Point defects in crystals that contain molybdenum, gap between filled and empty levels and maximum atomic spin moment

Table of gap between filled and empty levels and maximum atomic spin moment for 7 point defects in crystals that contain molybdenum. The calculations were done in the unnamed code with r2SCAN. Structures come from an earlier relaxation with rVV10.

| crystal | crystal structure | defect | gap between filled and empty levels (eV) | max. spin moment of an atom (μB) |
|---|---|---|---|---|
| WMoO6 | Pm | Ta-doped, cell of 32 atoms | 0.66 | 0.6 |
| WMoSe4 | P-6m2 | W-on-Se antisite (next to 3 Mo), cell of 24 atoms | 0.00 | 1.0 |
| W3MoS8 | P-6m2 | Bi-doped, cell of 36 atoms | 0.00 | 0.2 |
| WMo3Te8 | P-6m2 | Te vacancy (site 2 of 4), cell of 35 atoms | 0.64 | 0.5 |
| WMo3Te7Se | P3m1 | Te vacancy (site 1 of 7), cell of 35 atoms | 0.51 | 0.6 |
| MoTeSe | P-6m2 | Br-doped, cell of 24 atoms | 0.22 | 0.5 |
| WMoSe2S2 | P3m1 | Mo-on-Se antisite (next to 3 Mo), −1.5% biaxial strain in the (0001) plane, cell of 24 atoms | 0.00 | 1.8 |

Among the crystals, 3 contain tellurium. Their mean gap between filled and empty levels is 0.46 eV, against 0.17 eV for the remaining ones. There is no obvious pattern linking gap between filled and empty levels to maximum atomic spin moment among these crystals.